The values in the table below are the band gap, density and c/a ratio of 16 crystals of three elements, calculated with PBE using the unnamed plane-wave code. The column with the mean atomic mass needs no calculation, as it is fixed by the formula.

| crystal | structure | band gap (eV) | density (g/cm³) | c/a | mean atomic mass (u) |
|---|---|---|---|---|---|
| MgAl2C2 | P-3m1 | 1.72 | 2.93 | 1.718 | 20.46 |
| CaClF | P4/nmm | 5.66 | 2.96 | 1.781 | 31.51 |
| ZnSiP2 | chalcopyrite | 1.36 | 3.34 | 1.945 | 38.85 |
| ZnGeP2 | chalcopyrite | 1.14 | 4.05 | 1.972 | 49.99 |
| ZnSnP2 | chalcopyrite | 0.68 | 4.40 | 2.005 | 61.51 |
| LiNbO3 | R-3c | 2.50 | 4.52 | 2.641 | 29.57 |
| CuInS2 | chalcopyrite | 0.00 | 4.61 | 2.014 | 60.62 |
| V2AlC | P6_3/mmc | 0.00 | 4.87 | 4.521 | 35.22 |
| CdGeAs2 | chalcopyrite | 0.12 | 5.29 | 1.900 | 83.72 |
| AlCr2C | P6_3/mmc | 0.00 | 5.35 | 4.473 | 35.75 |
| SnTeO3 | R3c | 2.45 | 5.58 | 2.178 | 58.86 |
| AgInTe2 | chalcopyrite | 0.05 | 5.66 | 1.979 | 119.47 |
| LiNbSe2 | P6_3/mmc | 0.60 | 5.83 | 3.856 | 64.45 |
| LiTaO3 | R3c | 3.80 | 7.24 | 2.682 | 47.18 |
| CoPdO2 | R-3m | 0.00 | 7.77 | 6.231 | 49.34 |
| LuAgTe2 | R-3m | 0.65 | 7.79 | 4.859 | 134.51 |

The c/a ratio and the density broadly go together here, so that a larger c/a ratio usually comes with a higher density. Not every pair fits, though. ZnSnP2 has a c/a ratio of 2.005 and CdGeAs2 one of 1.900, so ZnSnP2 is the one with the larger c/a ratio, and still its density of 4.40 g/cm³ is lower than the 5.29 g/cm³ of CdGeAs2. ZnSiP2 and AgInTe2 have nearly the same c/a ratio, 1.945 and 1.979, yet their densities differ clearly, at 3.34 g/cm³ and 5.66 g/cm³.